A computational survey of mean nearest-neighbour distance and surface energy in films that contain lanthanum

The table gives the mean nearest-neighbour distance and surface energy of 10 films that contain lanthanum, all of which I computed at the PET-OMat-S+D3(BJ) level using UPET.

```
crystal           crystal structure    film  mean nearest-neighbour distance (Å)  surface energy (J/m²)
NaLaTe2(10-10)                 R-3m   6.6 Å                                3.058                  0.707
LaLuO3(11-20)                  P3m1   7.5 Å                                2.176                  1.283
LaAsTe(010)                    Pnma   4.1 Å                                2.793                  0.980
LaScO3(001)                    Pnma  11.3 Å                                2.129                  1.432
LaZnSbO(100)                 P4/nmm   4.2 Å                                2.443                  0.809
La2ZnP2Te(11-20)              P-6m2   6.9 Å                                2.590                  0.782
Na2LaLuS4(010)                 C2/m   6.1 Å                                2.682                  1.070
LaGdO3(11-20)                  P3m1   3.8 Å                                2.190                  1.173
LaCl3(0001)                  P6_3/m   8.7 Å                                2.804                  0.461
LaAlO3(100)                  I4/mcm   8.1 Å                                1.968                  1.627
```

- I observe a tendency for the surface energy to decrease as the mean nearest-neighbour distance increases, with some exceptions.
- An exception is found for LaAsTe(010) and La2ZnP2Te(11-20): the mean nearest-neighbour distance of LaAsTe(010) is larger (2.793 Å against 2.590 Å), yet its surface energy is higher (0.980 J/m² against 0.782 J/m²).
- Na2LaLuS4(010) and LaZnSbO(100) form a further counterexample. Here Na2LaLuS4(010) has the larger mean nearest-neighbour distance, 2.682 Å compared with 2.443 Å for LaZnSbO(100), whereas its surface energy, 1.070 J/m², is higher than the 0.809 J/m² found for LaZnSbO(100).
- A nearly identical mean nearest-neighbour distance (2.793 Å for LaAsTe(010), 2.804 Å for LaCl3(0001)) does not imply a similar surface energy: the values are 0.980 J/m² and 0.461 J/m².
- Averaged over the 5 crystals that contain oxygen, the surface energy is 1.265 J/m². The remaining crystals average 0.800 J/m².
- LaAlO3(100) shows the highest surface energy in the table, 1.627 J/m², while LaCl3(0001) shows the lowest, 0.461 J/m².